What the table holds is the formation energy and volume per atom of 9 crystals of three elements, and every value comes from a MACE-MPA-0 calculation run in MACE.

| crystal | formation energy (eV/atom) | volume per atom (Å³) |
|---|---|---|
| Mn3GeC (Pm-3m) | −0.138 | 11.529 |
| HfNi2Sb (P6_3/mmc) | −0.541 | 15.890 |
| GeSn3O8 (Immm) | −1.785 | 11.834 |
| LiLuO2 (I4_1/amd) | −3.180 | 11.821 |
| CeMoSi (P4/nmm) | −0.413 | 20.159 |
| V6CoCu (P-6m2) | 0.109 | 12.865 |
| ZrWN2 (P-6m2) | −0.772 | 11.058 |
| HfReSi (P-62m) | −0.783 | 15.862 |
| Zr3HfS8 (P-4m2) | −1.305 | 20.925 |

Here the volume per atom doesn't say much about the formation energy, and the two don't line up in any clear way. Of all the crystals here, V6CoCu gives the highest formation energy, 0.109 eV/atom, and LiLuO2 the lowest formation energy, −3.180 eV/atom.